Distance to the site's neighbours and substitution energy of point defects in crystals that contain sulfur

The table below lists distance to the site's neighbours and substitution energy for 12 point defects in crystals that contain sulfur, all calculated with r2SCAN+D3(BJ) in GPAW.

| crystal | crystal structure | defect | mean distance to neighbours (Å) | substitution energy (eV) |
|---|---|---|---|---|
| TiS3 | P2_1/m | Hf-doped, cell of 32 atoms | 2.5964 | -0.9 |
| ZrTiSeS3 | P3m1 | Hf-doped, cell of 24 atoms | 2.5257 | 0.0 |
| GaS | P6_3/mmc | Se-doped, cell of 32 atoms | 2.4299 | 0.3 |
| WSnSeS3 | P3m1 | P-doped, cell of 24 atoms | 2.4384 | 1.2 |
| TaS2 | CdI2 type | P-doped, cell of 27 atoms | 2.4420 | 1.4 |
| W2TeSe2S | P3m1 | Br-doped, cell of 24 atoms | 2.6705 | 1.5 |
| Al4Se3S | P3m1 | Cd-doped, cell of 32 atoms | 2.6098 | 1.5 |
| Mo2Se3S | P3m1 | P-doped, cell of 24 atoms | 2.4082 | 1.7 |
| TiSnS4 | P-3m1 | V-doped, cell of 24 atoms | 2.4214 | 1.8 |
| HfTiS4 | P-3m1 | Sn-doped, cell of 24 atoms | 2.5518 | 3.3 |
| ZrHfS4 | P-3m1 | Sb-doped, cell of 24 atoms | 2.9313 | 3.6 |
| WS2 | P6_3/mmc | C-doped, cell of 24 atoms | 2.0211 | 3.9 |

There is no obvious pattern linking distance to the site's neighbours to substitution energy among these crystals. Of all crystals in the table, Sb-doped ZrHfS4 has the largest distance to the site's neighbours (2.9313 Å) and C-doped WS2 the smallest distance to the site's neighbours (2.0211 Å). Defect energies are for neutral defects, with atoms exchanged with the pure elements.